Table of ionisation energy and minimum direct gap for films that contain germanium

For 10 films that contain germanium I have put together the ionisation energy and minimum direct gap below. None of these numbers are measured. They come from SCAN calculations run in VASP 6.6.1. For the crystal structures, a relaxation with another method, PBEsol, was done first.

\begin{tabular}{lrrrr}
\hline
crystal & crystal structure & film & ionisation energy (eV) & minimum direct gap (eV) \\
\hline
GeSnO4(010) & P2\_1/c & 9.3 Å & 8.6 & 2.2 \\
ZrGeO4(100) & Cmmm & 13.1 Å & 8.2 & 1.6 \\
GeO2(001) & Pbcn & 9.6 Å & 8.0 & 2.9 \\
Si2GeN4(100) & P2\_1/m & 13.5 Å & 7.1 & 2.1 \\
Ge3N4(0001) & P6\_3/m & 4.6 Å & 6.3 & 0.6 \\
MgGeN2(11-20) & P3m1 & 8.0 Å & 5.1 & 1.0 \\
Si5Ge(11-20) & P3m1 & 7.7 Å, H-capped & 4.9 & 1.5 \\
GeTe(11-20) & R3m & 10.4 Å & 4.8 & 0.6 \\
Sc2GeTe4(100) & I-4m2 & 8.7 Å & 4.7 & 0.6 \\
Mg2Ge(111) & antifluorite & 7.3 Å & 3.4 & 1.1 \\
\hline
\end{tabular}

On the whole, the minimum direct gap goes up with the ionisation energy: where the ionisation energy is higher, the minimum direct gap is mostly larger too. Compare Ge3N4(0001) with Mg2Ge(111): the ionisation energy is 6.3 eV for Ge3N4(0001) and 3.4 eV for Mg2Ge(111), so Ge3N4(0001) has the higher ionisation energy. Even so, its minimum direct gap of 0.6 eV is smaller than the 1.1 eV of Mg2Ge(111). The 3 crystals that contain oxygen have a mean ionisation energy of 8.3 eV, the others one of 5.2 eV. Of the crystals in the table, GeSnO4(010) has the highest ionisation energy (8.6 eV) and Mg2Ge(111) the lowest ionisation energy (3.4 eV).